The table lists the density, volume per atom and formation energy of 11 crystals that contain barium, calculated with r2SCAN in GPAW.

| crystal | density (g/cm³) | volume per atom (Å³) | formation energy (eV/atom) |
|---|---|---|---|
| BaSrPb2O6 (P4mm) | 7.90 | 15.5 | −1.87 |
| Ba2TaInO6 (Fm-3m) | 7.70 | 14.4 | −2.96 |
| Ba2CoWO6 (Fm-3m) | 7.67 | 13.3 | −2.56 |
| Ba2TaFeO6 (P4/mmm) | 7.44 | 13.6 | −2.86 |
| BaCaZrHfO6 (I-4) | 6.50 | 13.9 | −3.57 |
| BaWO4 (I4_1/a) | 6.30 | 16.9 | −2.88 |
| BaLiBi (P-6m2) | 5.74 | 34.0 | −0.97 |
| BaAlGeF (P4/nmm) | 4.76 | 22.3 | −1.88 |
| BaLiSb (P-6m2) | 4.55 | 32.3 | −1.09 |
| BaLiAs (P-6m2) | 4.43 | 27.4 | −1.13 |
| BaLiP (P-6m2) | 3.78 | 25.6 | −1.06 |

There is a general tendency for the density to be lower where the volume per atom is larger. Compare BaSrPb2O6 (volume per atom 15.5 Å³, density 7.90 g/cm³) with Ba2TaFeO6 (volume per atom 13.6 Å³, density 7.44 g/cm³). The volume per atom is larger for BaSrPb2O6, but the density is higher, contrary to the tendency. Density is mean atomic mass divided by volume per atom. For BaSrPb2O6 the volume per atom is larger than for Ba2TaFeO6, but the mean atomic mass is larger still: 73.5 u against 60.7 u. Therefore BaSrPb2O6 is denser. A further case is given by BaLiBi, whose volume per atom is 34.0 Å³ and thus larger than that of BaLiP (25.6 Å³). Its density, however, is higher: 5.74 g/cm³ for BaLiBi against 3.78 g/cm³ for BaLiP. The higher density of BaLiBi despite its larger volume per atom follows from its mean atomic mass of 117.8 u, against 58.4 u for BaLiP. Density equals mean atomic mass divided by volume per atom, and here the mass ratio exceeds the volume ratio.